Tabulated are calculated volume per atom and density (PBEsol, VASP) for 8 crystals of 5 elements. Mean atomic masses are taken from the formulas rather than computed.

| crystal | structure | volume per atom (Å³) | mean atomic mass (u) | density (g/cm³) |
|---|---|---|---|---|
| CdCu2SnSe2S2 | P1 | 22.349 | 72.5 | 5.389 |
| Ga2Ag2Te2SeS | P3m1 | 21.294 | 90.2 | 7.032 |
| Ni2PtIrSi3Ge | Pm | 13.467 | 82.7 | 10.197 |
| Cs2CdPbBr3Cl3 | R3m | 34.002 | 93.1 | 4.549 |
| Mg2ZrHfTi2O10 | Cm | 12.288 | 35.9 | 4.848 |
| ZnCd7Te4Se2S2 | Pm | 29.415 | 99.0 | 5.591 |
| Mg2ZnHgSe2S2 | Amm2 | 24.032 | 67.1 | 4.635 |
| KLaHfSnO6 | P4/mmm | 13.490 | 57.1 | 7.031 |

The volume per atom ranges from 12.288 Å³ for Mg2ZrHfTi2O10 to 34.002 Å³ for Cs2CdPbBr3Cl3. Crystals with a higher mean atomic mass mostly have a larger volume per atom as well. One departure: Ga2Ag2Te2SeS exceeds Mg2ZnHgSe2S2 in mean atomic mass (90.2 u against 67.1 u), while its volume per atom of 21.294 Å³ is smaller than the 24.032 Å³ of Mg2ZnHgSe2S2.

Whether every one of these crystals can be made is not shown by these calculations. Some exist only on paper.